## Density of states near the Fermi level, degree of spin polarisation near the Fermi level and net spin moment per atom of crystals of four elements

Shown below are 10 crystals of four elements with their density of states near the Fermi level, degree of spin polarisation near the Fermi level and net spin moment per atom. All values were calculated with PBEsol using Quantum ESPRESSO.

\begin{tabular}{lrrrr}
\hline
crystal & structure & DOS within 0.2 eV of the Fermi level (states/eV per atom) & degree of spin polarisation (\%) & net moment per atom (μB) \\
\hline
MnFe2Ni5Pt2 & P4mm & 1.236 & 42.1 & 1.23 \\
MnCoNi5Cu & Pmmm & 1.061 & 24.6 & 0.89 \\
AlFe3Ni3Sb & Amm2 & 0.800 & 31.9 & 0.82 \\
MnMoCN & P-6m2 & 0.735 & 35.3 & 0.43 \\
LaMnPO & P4/nmm & 0.574 & 71.1 & 0.33 \\
K4CrCuS4 & I222 & 0.492 & 100.0 & 0.30 \\
CaRu2PbO6 & I-42m & 0.677 & 30.3 & 0.26 \\
Li2NbOsO6 & R-3 & 0.459 & 45.2 & 0.19 \\
Ca2CdNiO6 & P4/mmm & 0.665 & 63.6 & 0.17 \\
NbCrSiC & R3m & 0.902 & 12.6 & 0.12 \\
\hline
\end{tabular}

Crystals with a higher density of states near the Fermi level tend to have a lower degree of spin polarisation near the Fermi level. The trend does not hold everywhere. Compared with CaRu2PbO6, MnFe2Ni5Pt2 has a higher density of states near the Fermi level (1.236 states/eV per atom against 0.677 states/eV per atom), but its degree of spin polarisation near the Fermi level is higher (42.1 % against 30.3 %). The highest degree of spin polarisation near the Fermi level in the table belongs to K4CrCuS4 (100.0 %), the lowest to NbCrSiC (12.6 %). These calculations say nothing about whether each crystal can be made, and some of the crystals exist only on paper.